**Calculated density, band gap and volume per atom of crystals that contain caesium**

For 8 crystals that contain caesium, the density, band gap and volume per atom were calculated with PBE in VASP 6.6.1 and are given below. Mean atomic masses are taken from the chemical formula, not calculated.

| crystal | density (g/cm³) | band gap (eV) | mean atomic mass (u) | volume per atom (Å³) |
|---|---|---|---|---|
| CsNaF2 (R-3m) | 4.003 | 5.46 | 48.47 | 20.106 |
| Cs2GaAgF6 (Fm-3m) | 5.128 | 2.66 | 55.74 | 18.051 |
| CsRbHfF6 (P3m1) | 4.789 | 7.12 | 56.76 | 19.680 |
| CsGeCl3 (cubic perovskite) | 3.402 | 1.07 | 62.38 | 30.442 |
| Cs2LuTa2O8 (P4/mmm) | 6.707 | 0.00 | 71.59 | 17.726 |
| CsSnPbCl5 (Fmmm) | 4.035 | 3.15 | 79.51 | 32.722 |
| CsTlIBr2 (P4/mmm) | 4.757 | 0.00 | 124.80 | 43.561 |
| Cs2AgBi (Cmcm) | 5.242 | 0.72 | 145.67 | 46.142 |

The mean atomic mass follows the volume per atom in most cases: a larger volume per atom, a higher mean atomic mass. CsNaF2 and Cs2LuTa2O8 do not follow this: CsNaF2 has the larger volume per atom (20.106 Å³ against 17.726 Å³), but its mean atomic mass is lower (48.47 u against 71.59 u). Cs2AgBi has the largest volume per atom in the table (46.142 Å³), and Cs2LuTa2O8 has the smallest volume per atom (17.726 Å³).